## Computed band gap and electron affinity across films with (110) faces

For this exercise we computed the band gap and electron affinity of 7 films with (110) faces with HSE03, using VASP 6.6.1, and collected the results in the following table. The structures entering these calculations come from an earlier relaxation with PBEsol.

| crystal | crystal structure | film | band gap (eV) | electron affinity (eV) |
|---|---|---|---|---|
| ZnSiAs2(110) | I-42d | 5.9 Å | 0.4 | 5.09 |
| GaAs(110) | zinc blende | 6.0 Å | 0.6 | 4.68 |
| Si3GeC2(110) | C222_1 | 9.1 Å | 0.8 | 4.10 |
| Ti2Rh2AsP(110) | – | 8 Å, P at the surface | 0.4 | 3.70 |
| Pb2TeS(110) | P4/mmm | 6.3 Å | 1.2 | 3.37 |
| LiI(110) | – | 10 Å, Li at the surface | 4.3 | 1.90 |
| LiH(110) | rock salt | 4.2 Å | 3.3 | 1.21 |

If we split the table into the 3 crystals that contain arsenic and the remaining ones, the mean band gap is 0.5 eV for the first group and 2.4 eV for the second. As a rule, though not without exceptions, the crystals whose electron affinity is larger are those whose band gap is smaller. Contrary to this tendency, GaAs(110) has a larger electron affinity than Ti2Rh2AsP(110) (4.68 eV against 3.70 eV), while its band gap is larger (0.6 eV against 0.4 eV).